This table gives the formation energy and net spin moment per atom of 13 crystals of space group P2/m as calculated with PBEsol in VASP 6.6.1. The mean atomic mass is given for reference and is obtained from the formula alone.

```json
[
  {"crystal": "Co4PdPt2Rh", "mean atomic mass (u)": 104.4, "formation energy (eV/atom)": 0.031, "net moment per atom (μB)": 1.10},
  {"crystal": "MnNiPdPt", "mean atomic mass (u)": 103.8, "formation energy (eV/atom)": -0.099, "net moment per atom (μB)": 1.27},
  {"crystal": "Mn4Fe3Pd3Pt2", "mean atomic mass (u)": 91.4, "formation energy (eV/atom)": 0.013, "net moment per atom (μB)": 1.94},
  {"crystal": "MnFe4Pd5", "mean atomic mass (u)": 81.0, "formation energy (eV/atom)": -0.029, "net moment per atom (μB)": 1.71},
  {"crystal": "Cr3RuAs4", "mean atomic mass (u)": 69.6, "formation energy (eV/atom)": -0.141, "net moment per atom (μB)": 0.93},
  {"crystal": "Ti2NbCo4Ag", "mean atomic mass (u)": 66.5, "formation energy (eV/atom)": -0.203, "net moment per atom (μB)": 0.16},
  {"crystal": "Y2Fe3Ru3Si4", "mean atomic mass (u)": 63.4, "formation energy (eV/atom)": -0.653, "net moment per atom (μB)": 0.34},
  {"crystal": "ZrCrAgS4", "mean atomic mass (u)": 54.2, "formation energy (eV/atom)": -0.932, "net moment per atom (μB)": 0.42},
  {"crystal": "CoNiPd2O4", "mean atomic mass (u)": 49.3, "formation energy (eV/atom)": -0.843, "net moment per atom (μB)": 0.11},
  {"crystal": "HfTiMo2O8", "mean atomic mass (u)": 45.5, "formation energy (eV/atom)": -2.571, "net moment per atom (μB)": 0.33},
  {"crystal": "V3WO8", "mean atomic mass (u)": 38.7, "formation energy (eV/atom)": -2.375, "net moment per atom (μB)": 0.35},
  {"crystal": "MgCo3O4", "mean atomic mass (u)": 33.1, "formation energy (eV/atom)": -1.220, "net moment per atom (μB)": 0.00},
  {"crystal": "TiV3O8", "mean atomic mass (u)": 27.4, "formation energy (eV/atom)": -2.623, "net moment per atom (μB)": 0.25}
]
```

- No crystal here exceeds Mn4Fe3Pd3Pt2 in net spin moment per atom, which reaches 1.94 μB, and none falls below MgCo3O4, which comes to 0.00 μB.
- The net spin moment per atom and the mean atomic mass move mostly in the same direction: a larger net spin moment per atom usually goes with a higher mean atomic mass.
- Compare V3WO8 with Ti2NbCo4Ag: although V3WO8 has the larger net spin moment per atom, 0.35 μB as opposed to 0.16 μB, its mean atomic mass (38.7 u) is lower than that of Ti2NbCo4Ag (66.5 u).
- If only the 3 crystals that contain manganese are taken, the mean net spin moment per atom is 1.64 μB. For the crystals that remain it is 0.40 μB.